## Band gap and formation energy for a set of crystals of space group Pmn2_1 that contain tellurium

Calculations with PBE in Quantum ESPRESSO were carried out for 8 crystals of space group Pmn2_1 that contain tellurium. The table gives the resulting band gap and formation energy.

| crystal | band gap (eV) | formation energy (eV/atom) |
|---|---|---|
| ZnCdTe2 | 0.72 | -0.438 |
| RuTeSe | 0.47 | -0.312 |
| MgMnTe2 | 0.63 | -0.483 |
| MgZnTe2 | 1.58 | -0.651 |
| CuAgAs2Te2 | 0.00 | 0.003 |
| CdPbTe2 | 0.52 | -0.339 |
| MgCdTe2 | 1.34 | -0.660 |
| In2TeS | 1.12 | -0.361 |

Of the crystals in the table, MgZnTe2 has the largest band gap (1.58 eV) and CuAgAs2Te2 the smallest (0.00 eV). There is a general tendency for the formation energy to be lower in crystals whose band gap is larger. The tendency does not hold for In2TeS and MgMnTe2. Although the band gap of In2TeS is larger (1.12 eV, compared with 0.63 eV), its formation energy of -0.361 eV/atom is higher than the -0.483 eV/atom of MgMnTe2.